In this table you will find 10 point defects in crystals that contain molybdenum. I computed their gap between filled and empty levels and maximum atomic spin moment with PBE0, running VASP. For the structures I relied on a prior relaxation with PBE+D3(BJ), a separate method from the one behind these numbers.

```
crystal   crystal structure                                           defect  gap between filled and empty levels (eV)  max. spin moment of an atom (μB)
WMoSeS3                P3m1                       Fe-doped, cell of 24 atoms                                      0.74                              2.99
MoSeS                  P3m1                                            25% V                                      0.36                              1.11
WMoSe4                P-6m2                                         6.25% Cl                                      0.00                              0.28
WMoTe2S2              P-6m2                      S vacancy, cell of 23 atoms                                      0.59                              0.01
Mo2SeS3                P3m1                       Br-doped, cell of 24 atoms                                      0.00                              0.28
Mo2Se3S                P3m1                       Sc-doped, cell of 24 atoms                                      0.00                              0.29
WMo3Se8                Pmm2                       Fe-doped, cell of 24 atoms                                      1.08                              3.06
MoTeSe                 Pmma                       In-doped, cell of 24 atoms                                      0.00                              0.29
MoS2               P6_3/mmc                       Fe-doped, cell of 24 atoms                                      0.95                              2.94
WMoO4                 P-6m2  6.25% F, −1% biaxial strain in the (0001) plane                                      0.00                              0.25
```

On the whole, crystals with a larger gap between filled and empty levels also have a larger maximum atomic spin moment, though the rule is not strict. I would point to the S vacancy in WMoTe2S2 and Sc-doped Mo2Se3S as a case that goes against this. Although the S vacancy in WMoTe2S2 has the larger gap between filled and empty levels (0.59 eV, compared with 0.00 eV), its maximum atomic spin moment (0.01 μB) is smaller than that of Sc-doped Mo2Se3S (0.29 μB).